Here we collect calculated ionisation energy, mean nearest-neighbour distance and minimum direct gap for 11 films that contain gallium. The calculations used PBEsol and were run in GPAW 26.7.0.

| crystal | crystal structure | film | ionisation energy (eV) | mean nearest-neighbour distance (Å) | minimum direct gap (eV) |
|---|---|---|---|---|---|
| GaAs(001) | Pa-3 | 10.4 Å | 4.752 | 2.42 | 0.55 |
| GaTlTe2(101) | I4/mcm | 5.3 Å | 4.868 | 2.79 | 0.67 |
| AlGa2SbAs2(100) | Imm2 | 8.3 Å | 4.805 | 2.49 | 0.75 |
| NaGaTe2(101) | I4/mcm | 13.0 Å | 4.956 | 2.76 | 0.92 |
| GaBi(110) | zinc blende | 4.5 Å | 4.437 | 2.71 | 1.02 |
| GaCuTe2(110) | I-42d | 8.5 Å | 4.759 | 2.53 | 1.10 |
| Ga2Te3(11-20) | R-3m | 4.1 Å | 5.407 | 2.62 | 1.17 |
| Ga2SbAs(11-20) | P3m1 | 8.3 Å | 4.971 | 2.49 | 1.23 |
| GaCuS2(110) | I-42d | 9.4 Å | 5.423 | 2.25 | 1.34 |
| Al2GaAs3(11-20) | P3m1 | 8.0 Å | 5.266 | 2.44 | 1.35 |
| GaAlAs2(11-20) | – | 8 Å, As at the surface | 5.205 | 2.44 | 1.43 |

The ionisation energy and the minimum direct gap tend to go together in this table: a higher ionisation energy usually comes with a larger minimum direct gap. The trend does not hold for GaTlTe2(101) and GaBi(110). The ionisation energy is 4.868 eV for GaTlTe2(101) and 4.437 eV for GaBi(110), while the minimum direct gap is 0.67 eV and 1.02 eV respectively, so the minimum direct gap of GaTlTe2(101) is smaller. The ionisation energy is highest for GaCuS2(110) (5.423 eV) and lowest for GaBi(110) (4.437 eV). Although the ionisation energy of GaAs(001) (4.752 eV) is close to that of GaCuTe2(110) (4.759 eV), their minimum direct gaps differ clearly, at 0.55 eV and 1.10 eV.